**Calculated mean nearest-neighbour distance, density, net spin moment per atom and formation energy for crystals of space group C222**

The table lists mean nearest-neighbour distance, density, net spin moment per atom and formation energy for 7 crystals of space group C222, calculated with PBEsol in VASP 6.6.1.

| crystal | mean nearest-neighbour distance (Å) | density (g/cm³) | net moment per atom (μB) | formation energy (eV/atom) |
|---|---|---|---|---|
| HfV3O8 | 1.910 | 5.6 | 0.249 | -2.68 |
| HfNbV2O8 | 1.953 | 5.7 | 0.250 | -2.78 |
| Cr3Si4As2 | 2.480 | 6.1 | 0.159 | -0.11 |
| TaNb2VO8 | 1.978 | 6.3 | 0.181 | -2.62 |
| V2Zn5Al | 2.654 | 6.7 | 0.564 | 0.08 |
| Hf2NbVO8 | 1.994 | 6.7 | 0.167 | -3.08 |
| Ti2TaCo6 | 2.422 | 9.7 | 0.340 | -0.18 |

A higher formation energy tends to go with a larger mean nearest-neighbour distance in this set. The trend breaks for HfV3O8 and Hf2NbVO8. Although the formation energy of HfV3O8 is higher, at -2.68 eV/atom against -3.08 eV/atom, its mean nearest-neighbour distance of 1.910 Å is smaller than the 1.994 Å of Hf2NbVO8. V2Zn5Al has the highest formation energy in the table, 0.08 eV/atom, and Hf2NbVO8 the lowest, -3.08 eV/atom.